# Calculated electron affinity, surface energy, ionisation energy and minimum direct gap of films with (010) faces

The table below lists the calculated electron affinity, surface energy, ionisation energy and minimum direct gap of 19 films with (010) faces, obtained with LDA in CP2K.

| crystal | crystal structure | film | electron affinity (eV) | surface energy (J/m²) | ionisation energy (eV) | minimum direct gap (eV) |
|---|---|---|---|---|---|---|
| AlB2N3(010) | Cm | 5.3 Å | 2.86 | 1.70 | 5.46 | 2.598 |
| Mg3Zn2O5(010) | Immm | 6.4 Å | 2.95 | 1.11 | 5.30 | 2.348 |
| YSc2N3(010) | Immm | 4.6 Å | 3.05 | 1.32 | 3.38 | 0.328 |
| Sc2InN3(010) | Immm | 9.1 Å | 3.32 | 1.26 | 4.44 | 1.293 |
| In2IBr(010) | Amm2 | 4.6 Å | 3.65 | 0.20 | 5.45 | 1.815 |
| SnPb4Se5(010) | R-3m | 4.3 Å | 3.66 | 0.34 | 4.86 | 1.244 |
| AlIn2SbP2(010) | Imm2 | 4.3 Å | 3.79 | 0.62 | 4.71 | 0.918 |
| CdAs(010) | Pbca | 7.8 Å | 4.03 | 0.62 | 4.70 | 0.703 |
| GaIn2P3(010) | Imm2 | 12.1 Å | 4.16 | 0.83 | 5.21 | 1.056 |
| Ga2In3As2P3(010) | Imm2 | 8.1 Å | 4.20 | 0.76 | 5.10 | 1.029 |
| AlIn3As4(010) | Cm | 10.5 Å | 4.28 | 0.69 | 5.06 | 0.895 |
| AlGa2As3(010) | Imm2 | 12.1 Å | 4.32 | 0.79 | 5.16 | 1.359 |
| CdSiN2(010) | Pna2_1 | 13.3 Å | 4.40 | 2.12 | 5.99 | 1.913 |
| NaNO2(010) | Imm2 | 10.8 Å | 4.51 | 0.53 | 6.44 | 1.970 |
| AlInCu2O4(010) | C2/m | 7.5 Å | 4.59 | 1.11 | 4.85 | 0.267 |
| AlGa2In2As5(010) | Cm | 6.1 Å | 4.88 | 0.78 | 5.11 | 0.656 |
| TiO2(010) | Pbca | 4.6 Å | 5.04 | 1.09 | 8.40 | 3.421 |
| TiSnO4(010) | Cmmm | 13.3 Å | 5.78 | 0.95 | 7.62 | 1.846 |
| V2O5(010) | Pmmn | 11.6 Å | 5.88 | 0.88 | 6.52 | 1.258 |

Next, set minimum direct gap against ionisation energy. On the whole, the crystals with a larger minimum direct gap are those with a higher ionisation energy. Against the tendency, Sc2InN3(010) combines a larger minimum direct gap than AlGa2In2As5(010) (1.293 eV against 0.656 eV) with an ionisation energy that is lower (4.44 eV against 5.11 eV). We find a further exception in Mg3Zn2O5(010) and V2O5(010). Although Mg3Zn2O5(010) has the larger minimum direct gap of the two, 2.348 eV compared with 1.258 eV, its ionisation energy (5.30 eV) is lower than that of V2O5(010) (6.52 eV). The 6 crystals that contain oxygen have a mean ionisation energy of 6.52 eV. The others average 4.97 eV. Both In2IBr(010) and TiSnO4(010) have close values of minimum direct gap (1.815 eV and 1.846 eV), yet In2IBr(010) has an ionisation energy of 5.45 eV and TiSnO4(010) one of 7.62 eV. Reading down the column, TiO2(010) has the highest ionisation energy, 8.40 eV, and YSc2N3(010) the lowest, 3.38 eV.